The table below lists the minimum direct gap, volume per atom and density of 10 crystals that contain potassium, calculated with MS2 in VASP. Mean atomic masses are included for reference. They follow from the formula and are not outputs of the calculations.

| crystal | structure | minimum direct gap (eV) | volume per atom (Å³) | density (g/cm³) | mean atomic mass (u) |
|---|---|---|---|---|---|
| K3NaW2O6 | P-3 | 2.250 | 20.49 | 4.079 | 50.3 |
| KAs4IO6 | P6/mmm | 3.278 | 18.79 | 4.137 | 46.8 |
| K2Y2S3O | Pm | 2.724 | 23.95 | 3.191 | 46.0 |
| K2TaNbO6 | Fm-3m | 1.924 | 12.93 | 5.755 | 44.8 |
| KAs4BrO6 | P6/mmm | 3.580 | 18.24 | 3.905 | 42.9 |
| K3NaTe2O6 | P-3 | 4.017 | 18.47 | 3.682 | 41.0 |
| K2InBO4 | F-43m | 2.358 | 15.97 | 3.480 | 33.5 |
| KF | rock salt | 6.554 | 19.08 | 2.528 | 29.0 |
| K2GaBO4 | F-43m | 3.980 | 13.40 | 3.451 | 27.8 |
| KO | P4_2/mnm | 2.482 | 20.94 | 2.185 | 27.5 |

A higher density mostly goes together with a higher mean atomic mass in this table. Not every pair follows the trend, however. K3NaTe2O6 has a higher density than K2Y2S3O, with 3.682 g/cm³ compared with 3.191 g/cm³, but its mean atomic mass of 41.0 u is lower than the 46.0 u of K2Y2S3O. In the case of K2Y2S3O and K3NaTe2O6, the heavier atoms of K2Y2S3O are more than offset by its volume per atom of 23.95 Å³, compared with 18.47 Å³. As a result, K2Y2S3O is the less dense of the two. It should be borne in mind that these calculations do not show whether every crystal listed can be made. Some are known only as hypothetical structures.